Calculations with PBEsol, run in VASP, supply the Grüneisen parameter, minimum direct gap and electronic permittivity of the 10 crystals that contain potassium in the table.

```
crystal                   Grüneisen parameter at 300 K  minimum direct gap (eV)  electronic relative permittivity
K2IBr (P4/mmm)                                    1.74                     4.01                              2.78
KF (rock salt)                                    1.62                     6.13                              2.02
KCl (rock salt)                                   1.58                     5.09                              2.39
KMgF3 (cubic perovskite)                          1.44                     7.45                              2.10
K2PtBr4 (P4/mmm)                                  1.40                     1.43                              3.15
KLiSe (P4/nmm)                                    1.36                     2.61                              4.12
KInSe2 (I4/mcm)                                   1.28                     1.74                              6.14
KMgSb (P4/nmm)                                    1.25                     1.31                              7.76
K2PdC2 (P-3m1)                                    1.16                     1.35                              5.67
KSbO3 (R-3)                                       1.08                     2.99                              3.23
```

Crystals with a larger Grüneisen parameter tend to have a lower electronic permittivity. Compare KInSe2 with KSbO3: the Grüneisen parameter of KInSe2, 1.28, exceeds that of KSbO3, 1.08, yet the electronic permittivity of KInSe2, 6.14, is higher than the 3.23 of KSbO3. Of all entries, K2IBr shows the largest Grüneisen parameter (1.74), while KSbO3 shows the smallest (1.08).